For this exercise we took 6 crystals of space group I-43m and calculated their lattice parameter a, minimum optical phonon frequency and electronic permittivity with PBE, using VASP. The results are in the table. Unlike the other columns, the mean atomic mass needed no calculation. We worked it out from the formula.

```json
[
  {"crystal": "Si", "a (Å)": 10.1016, "mean atomic mass (u)": 28.1, "min. optical phonon at Γ (cm⁻¹)": 117.65, "electronic relative permittivity": 12.0},
  {"crystal": "VTl3Se4", "a (Å)": 7.9057, "mean atomic mass (u)": 122.5, "min. optical phonon at Γ (cm⁻¹)": 29.86, "electronic relative permittivity": 8.7},
  {"crystal": "NbTl3Se4", "a (Å)": 8.0419, "mean atomic mass (u)": 127.7, "min. optical phonon at Γ (cm⁻¹)": 26.80, "electronic relative permittivity": 7.7},
  {"crystal": "TaTl3Se4", "a (Å)": 8.0653, "mean atomic mass (u)": 138.7, "min. optical phonon at Γ (cm⁻¹)": 25.82, "electronic relative permittivity": 7.3},
  {"crystal": "Na3TaSe4", "a (Å)": 7.5210, "mean atomic mass (u)": 70.7, "min. optical phonon at Γ (cm⁻¹)": 54.01, "electronic relative permittivity": 5.6},
  {"crystal": "Mg4Al6SO12", "a (Å)": 8.6196, "mean atomic mass (u)": 21.0, "min. optical phonon at Γ (cm⁻¹)": 153.33, "electronic relative permittivity": 2.8}
]
```

The electronic permittivity was highest for Si at 12.0 and lowest for Mg4Al6SO12 at 2.8. We looked for a trend between the electronic permittivity and the minimum optical phonon frequency and did not find one in this table. In the series VTl3Se4 8.7, NbTl3Se4 7.7, TaTl3Se4 7.3, only one element changed, each time to the next one down the same group. Each step lowered the electronic permittivity.